For each of 11 crystals of two elements, the static permittivity and mean nearest-neighbour distance were calculated with r2SCAN+D4 in the unnamed code and entered in the table below.

| crystal | static relative permittivity | mean nearest-neighbour distance (Å) |
|---|---|---|
| LiF (rock salt) | 8.4 | 1.99 |
| NaF (rock salt) | 4.6 | 2.29 |
| Ca3N2 (R-3c) | 15.3 | 2.40 |
| La2O3 (P-3m1) | 25.4 | 2.43 |
| CdS (wurtzite) | 8.8 | 2.53 |
| CdS (zinc blende) | 8.9 | 2.54 |
| MgSe (R3m) | 6.6 | 2.57 |
| MgS (NiAs type) | 12.7 | 2.60 |
| MgSe (rock salt) | 16.3 | 2.73 |
| CaBr2 (Pnnm) | 6.8 | 2.89 |
| CaI2 (Pnnm) | 7.1 | 3.12 |

Ordering the crystals by static permittivity does not bring the mean nearest-neighbour distance into any recognisable order. Of the crystals in the table, La2O3 has the highest static permittivity, at 25.4, and NaF the lowest, at 4.6.